We consider 10 crystals of space group P3m1. Their minimum direct gaps were calculated at the G0W0@PBEsol level with VASP and are listed in the table. The crystal structures had been relaxed with PBE+D3(BJ) before these calculations. Unlike the other columns, the mean atomic mass is fixed by the formula and was not calculated.

| crystal | mean atomic mass (u) | minimum direct gap (eV) |
|---|---|---|
| Al4Se3S | 47 | 3.17 |
| Sc2Te2ICl | 85 | 2.59 |
| SnSeS | 77 | 1.78 |
| Ga4Se3S | 68 | 1.68 |
| Sn2SeS3 | 69 | 1.62 |
| Ga3InSe4 | 80 | 1.25 |
| As2Te2ICl | 95 | 1.15 |
| Sb2Te2ICl | 110 | 1.00 |
| In4Se3S | 91 | 0.88 |
| Ga3InTeSe3 | 86 | 0.76 |

The largest minimum direct gap in the table belongs to Al4Se3S (3.17 eV), and the smallest to Ga3InTeSe3 (0.76 eV). As a rule, though not without exceptions, the crystals with the larger minimum direct gaps show the lower mean atomic masses. An example that departs from the trend is Sc2Te2ICl. Its minimum direct gap of 2.59 eV lies above the 1.62 eV of Sn2SeS3, yet its mean atomic mass is higher: 85 u against 69 u. One more departure from the trend concerns As2Te2ICl and Ga3InTeSe3, where the crystal with the larger minimum direct gap, As2Te2ICl at 1.15 eV against 0.76 eV, does not have the expected mean atomic mass: its value of 95 u is higher than the 86 u found for Ga3InTeSe3. For Al4Se3S 3.17 eV, Ga4Se3S 1.68 eV, In4Se3S 0.88 eV, which varies one element down a group of the periodic table, each step lowers the minimum direct gap.